## Crystals that contain gallium and their calculated band gaps

For 10 crystals that contain gallium, the band gaps were obtained from PBE+D3(BJ) calculations in CP2K and are collected in the following table. The structures used here were obtained from a preceding relaxation with PBEsol. Unlike the other columns, the mean atomic mass is determined by the composition alone and was not calculated.

| crystal | band gap (eV) | mean atomic mass (u) |
|---|---|---|
| Ga4InSb3As2 (I-4m2) | 0.00 | 90.88 |
| AlGaAg2O4 (C2/m) | 0.34 | 47.06 |
| AlGa4SbAsP3 (Cm) | 0.77 | 59.55 |
| AlGa2As3 (Imm2) | 0.84 | 65.20 |
| Ga2InN3 (R3) | 0.86 | 49.38 |
| Ga3BP4 (P-43m) | 1.19 | 42.98 |
| Al4GaAs4P (I-4) | 1.54 | 50.83 |
| GaInO3 (R-3) | 1.76 | 46.51 |
| AlGa2N3 (P3m1) | 2.39 | 34.74 |
| AlGa3O6 (Cm) | 2.68 | 33.21 |

The largest band gap in the table is found for AlGa3O6 (2.68 eV), and the smallest for Ga4InSb3As2 (0.00 eV). A larger band gap is generally accompanied by a lower mean atomic mass, although the trend is not strict.

An exception is found for AlGa2As3 and AlGaAg2O4. The band gap of AlGa2As3 is larger (0.84 eV against 0.34 eV), yet its mean atomic mass is higher (65.20 u against 47.06 u). Averaged over the 4 crystals that contain arsenic, the band gap is 0.79 eV. For the rest of the table, the average is 1.54 eV. Measured band gaps are, as a rule, larger than those calculated with PBE+D3(BJ).